# Calculated effective electron mass, minimum direct gap and effective hole mass for crystals that contain antimony

The table covers 15 crystals that contain antimony. Its columns give the effective electron mass, minimum direct gap and effective hole mass, computed with PBE in VASP. Unlike the other values, the mean atomic mass is simply worked out from the formula.

| crystal | structure | electron mass (mₑ) | minimum direct gap (eV) | mean atomic mass (u) | hole mass (mₑ) |
|---|---|---|---|---|---|
| TaSbO5 | Cmmm | 0.257 | 0.16 | 54.67 | 2.29 |
| Sb2As2Te5Se | Pm | 0.250 | 0.38 | 111.03 | 0.14 |
| Na3Sb | Fm-3m | 0.045 | 0.40 | 47.68 | 0.13 |
| Al3Ga3Sb2As4 | Cm | 0.045 | 0.46 | 69.44 | 0.10 |
| Al5Sb3As2 | R3m | 0.090 | 0.47 | 65.00 | 0.20 |
| AlGaBSb3 | C222_1 | 0.064 | 0.48 | 78.80 | 0.11 |
| AlGaSbP | Cm | 0.118 | 0.48 | 62.36 | 0.43 |
| Al3Ga2Sb5 | Cm | 0.040 | 0.58 | 82.92 | 0.09 |
| Al5SbAs4 | R3m | 0.097 | 0.64 | 55.64 | 0.26 |
| LaLu2SbO6 | R32 | 0.586 | 1.07 | 70.66 | 2.15 |
| Cd2Sb2O7 | C2/m | 0.246 | 1.39 | 52.76 | 2.13 |
| Tl3SbO3 | R3m | 0.600 | 1.78 | 111.84 | 0.95 |
| K3SbS4 | Cmc2_1 | 0.571 | 2.17 | 45.91 | 1.63 |
| Rb3BiSbCl9 | P3m1 | 1.004 | 2.84 | 64.73 | 1.18 |
| Si3Sb4O12 | I-43d | 1.422 | 4.02 | 40.17 | 2.03 |

Crystals with a larger effective hole mass tend to have a larger effective electron mass as well. The rule is not strict. TaSbO5 is an exception. Its effective hole mass is larger than that of Rb3BiSbCl9 (2.29 mₑ against 1.18 mₑ). Yet its effective electron mass is smaller: 0.257 mₑ against 1.004 mₑ.

5 crystals in the table contain oxygen. Their mean effective hole mass is 1.91 mₑ. The rest average 0.43 mₑ. The effective hole mass ranges from 0.09 mₑ for Al3Ga2Sb5 to 2.29 mₑ for TaSbO5.